Below are 11 crystals of space group F-43m. The maximum atomic spin moments shown for them are PBEsol results from VASP 6.6.1. The mean atomic mass is given by the composition. The calculations do not produce it.

| crystal | max. spin moment of an atom (μB) | mean atomic mass (u) |
|---|---|---|
| InMo4S8 | 0.146 | 58 |
| NbNi4Sn | 0.172 | 74 |
| RbKRhF6 | 0.679 | 38 |
| VTlAgF6 | 0.967 | 53 |
| Fe3S4 | 1.413 | 42 |
| BaNiWSnO6 | 1.585 | 59 |
| RbKCrF6 | 1.884 | 32 |
| Ti4FeS8 | 2.713 | 39 |
| Cr4InAgSe8 | 2.943 | 76 |
| Cr4CdFeS8 | 3.186 | 45 |
| CaMn4ZnSe8 | 3.730 | 68 |

Sorting by maximum atomic spin moment does not sort the mean atomic mass. The two look unrelated in this set of crystals. CaMn4ZnSe8 has the largest maximum atomic spin moment here, 3.730 μB. InMo4S8 has the smallest, 0.146 μB.